**Crystals that contain copper and their net spin moments per atom**

We calculated net spin moments per atom for 7 crystals that contain copper with r2SCAN, using VASP 6.6.1, and put the results in the table below. For the structures, we started from ones relaxed with PBE+U. The mean atomic mass follows directly from the chemical formula, so no calculation was needed for it.

| crystal | mean atomic mass (u) | net moment per atom (μB) |
|---|---|---|
| ScV4Cu3O12 (C2/m) | 31.6 | 0.0 |
| SrVCuF6 (P-31c) | 35.1 | 0.2 |
| CoCuF3 (R-3c) | 35.9 | 0.6 |
| BaCr4Cu3O12 (R-3) | 36.4 | 0.2 |
| V2Cu2TeO6 (C2/m) | 41.1 | 0.4 |
| La2Cr3Cu2O10 (I4/mmm) | 42.4 | 0.0 |
| Cs3CoCuO4 (Cmcm) | 65.0 | 0.3 |

If you try to line up net spin moment per atom against mean atomic mass here, no pattern really shows up.